**Shear modulus, bulk modulus and lattice parameter a for a set of crystals of the Cu3Au type that contain iron**

The table lists 8 crystals of the Cu3Au type that contain iron together with their shear modulus, bulk modulus and lattice parameter a, calculated with MACE-MPA-0 in MACE.

```
crystal,shear modulus (GPa),bulk modulus (GPa),a (Å)
FeNi3,103,212.09,3.5474
FePd3,80,171.36,3.8978
Fe3Au,60,163.59,3.7817
Al3Fe,53,128.06,3.8236
FeCo3,47,146.43,3.5629
GaFe3,47,142.09,3.6604
AlFe3,43,166.45,3.6187
Fe3As,37,125.22,3.6493
```

The bulk modulus ranges from 125.22 GPa for Fe3As to 212.09 GPa for FeNi3. Crystals with a higher bulk modulus tend to have a higher shear modulus as well. A counterexample is provided by AlFe3 and Al3Fe. The bulk modulus is 166.45 GPa for AlFe3 and 128.06 GPa for Al3Fe, so that of AlFe3 is higher. The shear modulus is 43 GPa for AlFe3 and 53 GPa for Al3Fe, so that of AlFe3 is lower.